**Poisson's ratio and density of crystals of two elements**

The Poisson's ratio and density listed here for 8 crystals of two elements are calculated values. We obtained them with PET-MAD-S 1.6 in UPET 0.3.1. Unlike the other columns, the mean atomic mass does not come from the calculations but from the formula of each crystal.

| crystal | Poisson's ratio | mean atomic mass (u) | density (g/cm³) |
|---|---|---|---|
| TiO2 (rutile) | 0.270 | 26.62 | 4.3 |
| TiS2 (Fd-3m) | 0.237 | 37.33 | 3.2 |
| Al2Au (antifluorite) | 0.331 | 83.64 | 7.6 |
| MgCd3 (Cu3Au type) | 0.384 | 90.38 | 7.1 |
| YIn3 (Cu3Au type) | 0.285 | 108.34 | 7.3 |
| PtTe2 (Pa-3) | 0.448 | 150.09 | 10.0 |
| Pd2Pb3 (P-3m1) | 0.410 | 166.89 | 11.5 |
| TaW (Cmmm) | 0.336 | 182.39 | 18.0 |

PtTe2 has the highest Poisson's ratio in the table, at 0.448. The lowest Poisson's ratio belongs to TiS2, at 0.237. Across the table, a higher mean atomic mass tends to go with a higher Poisson's ratio. Compare TaW with PtTe2. Although TaW has the higher mean atomic mass (182.39 u, against 150.09 u), its Poisson's ratio of 0.336 is lower than the 0.448 of PtTe2.